**Net spin moments per atom for a set of crystals of two elements**

This file holds net spin moments per atom for 16 crystals of two elements. The values come from WC calculations run in FLEUR. The structures used here come from an earlier relaxation with PBEsol. The column for mean atomic mass is taken from the formula. No calculation was needed for it.

```
crystal             mean atomic mass (u)  net moment per atom (μB)
MoO2 (fluorite)                       43                      0.67
ErP (rock salt)                       99                      1.39
CrN (I4/mmm)                          33                      0.00
NiCu (WC type)                        61                      0.00
NiIr3 (Cu3Au type)                   159                      0.33
MnAu2 (I4/mmm)                       150                      1.32
CoRh (NiAs type)                      81                      1.13
LaNi5 (P6/mmm)                        72                      0.19
EuTe (rock salt)                     140                      3.49
NiF2 (rutile)                         32                      0.67
TiF2 (fluorite)                       29                      0.67
CoPd (WC type)                        83                      1.07
Au4Mo (C2/m)                         177                      0.00
Fe3Ni (P4/mmm)                        57                      2.05
CoCu (Imma)                           61                      0.81
GdY (WC type)                        123                      3.80
```

The mean atomic mass does not follow the net spin moment per atom in any clear way in these data.